### Computed density and formation energy of crystals that contain tantalum

The following density and formation energy values were obtained from SIESTA calculations with vdW-DF. The set comprised 8 crystals that contain tantalum.

```
crystal          structure  density (g/cm³)  formation energy (eV/atom)
TiTaO4              Pmn2_1              6.9                     −3.0950
YTaO4                 C2/c              7.1                     −3.5425
TaWO5                 Amm2              7.5                     −2.6129
TiTa2CN2                Cm             10.6                     −1.1021
TaHgO3    cubic perovskite             10.7                     −2.2471
Ta2NbCN2                Cm             11.3                     −1.0554
TaN              NiAs type             14.6                     −1.2303
TaVW2                 Pmmm             15.2                     −0.0616
```

The upper end of the formation energy range was −0.0616 eV/atom, for TaVW2. The lower end was −3.5425 eV/atom, for YTaO4. A higher density mostly went together with a higher formation energy. Against the tendency, YTaO4 shows a higher density than TiTaO4 (7.1 g/cm³ vs. 6.9 g/cm³), while its formation energy is lower (−3.5425 eV/atom vs. −3.0950 eV/atom).